# Calculated maximum atomic spin moment, lattice parameter c, band gap on the k-point mesh and volume per atom of crystals of space group Pbcn

For 6 crystals of space group Pbcn, the maximum atomic spin moment, lattice parameter c, band gap on the k-point mesh and volume per atom were calculated with PBE+U in VASP 6.6.1. The results follow. Zero stands for any gap under 0.1 eV.

\begin{tabular}{lrrrr}
\hline
crystal & max. spin moment of an atom (μB) & c (Å) & gap on the k-point mesh (eV) & volume per atom (Å³) \\
\hline
FeCuF4 & 3.8 & 4.96 & 0.27 & 12.3 \\
CoHgF4 & 2.8 & 5.31 & 0.75 & 14.2 \\
Rb2MnO2 & 4.5 & 5.76 & 1.30 & 20.7 \\
GdAgCl4 & 6.8 & 6.76 & 2.92 & 28.2 \\
EuB2O4 & 6.7 & 6.76 & 2.03 & 12.8 \\
EuPtCl4 & 6.7 & 7.29 & 1.37 & 25.9 \\
\hline
\end{tabular}

A larger band gap on the k-point mesh generally goes with a larger maximum atomic spin moment. The trend does not hold for CoHgF4 against FeCuF4. Although CoHgF4 has a larger band gap on the k-point mesh, 0.75 eV compared with 0.27 eV, its maximum atomic spin moment of 2.8 μB is smaller than the 3.8 μB of FeCuF4.